The following table contains calculated band gap and mean nearest-neighbour distance for 14 crystals that contain phosphorus. The calculations used rev-vdW-DF2 as implemented in CP2K. The mean atomic mass is determined by the formula and requires no calculation. Whether each of these crystals can be prepared is not determined by such calculations. Some are known only as theoretical structures.

```
crystal,structure,band gap (eV),mean nearest-neighbour distance (Å),mean atomic mass (u)
AlB3P2N2,Cm,0.96,1.75,18.67
InB3P2N2,Cm,0.00,1.79,29.65
Al2Ga2PN3,Pmm2,0.00,2.00,33.30
ZnCdP2S6,C2,1.74,2.17,43.21
MoPF,P-6m2,0.00,2.40,48.64
SrPd2P2,I4/mmm,0.00,2.55,72.48
Ga3SbAsP,Imm2,0.00,2.50,72.80
Cd4AsPCl2,P1,0.16,2.56,78.30
WMoP2Br2,P-6m2,0.00,2.57,83.59
In2AsP,Pmn2_1,0.00,2.61,83.88
TaBiP2Cl2,P-6m2,0.00,2.80,87.13
In3SbAsP,P3m1,0.00,2.66,95.35
K2Pb2SbP,P3m1,0.41,3.06,107.55
Ag2PbPI,P3m1,0.71,2.71,116.16
```

K2Pb2SbP has the largest mean nearest-neighbour distance in the table, 3.06 Å. The smallest value, 1.75 Å, belongs to AlB3P2N2. The mean nearest-neighbour distance and the mean atomic mass tend to increase together across the table. SrPd2P2 and Ga3SbAsP are one exception. SrPd2P2 has the larger mean nearest-neighbour distance of the two, 2.55 Å compared with 2.50 Å, while its mean atomic mass, 72.48 u, is lower than that of Ga3SbAsP, 72.80 u.